## Crystals of space group Fm-3m that contain oxygen: lattice parameter a, density and minimum direct gap

Calculated values of lattice parameter a, density and minimum direct gap are given below for 14 crystals of space group Fm-3m that contain oxygen. All calculations used LDA and were run in VASP.

| crystal | a (Å) | density (g/cm³) | minimum direct gap (eV) |
|---|---|---|---|
| NaHf2BiO6 | 8.07 | 8.6 | 1.022 |
| Sr2TiPbO6 | 8.08 | 6.6 | 2.073 |
| TaInGe2O6 | 8.01 | 6.9 | 1.632 |
| LuTaGe2O6 | 8.08 | 7.5 | 1.493 |
| Ba2NbBiO6 | 8.52 | 7.2 | 2.040 |
| Sr2HfSnO6 | 8.10 | 7.1 | 4.216 |
| BaCaZr2O6 | 8.24 | 5.4 | 3.188 |
| Ba2TaSbO6 | 8.42 | 7.5 | 1.530 |
| KZr2BiO6 | 8.18 | 6.4 | 0.920 |
| ScTaGe2O6 | 7.92 | 6.2 | 1.698 |
| Ba2LaNbO6 | 8.59 | 6.3 | 3.120 |
| Ba2MgWO6 | 8.00 | 7.5 | 2.923 |
| SrTi2SnO6 | 7.73 | 5.7 | 1.454 |
| Ba2TaAlO6 | 7.91 | 7.8 | 3.535 |

The largest minimum direct gap belongs to Sr2HfSnO6 (4.216 eV) and the smallest to KZr2BiO6 (0.920 eV). The lattice parameter a and the minimum direct gap do not appear to be related in any consistent way here.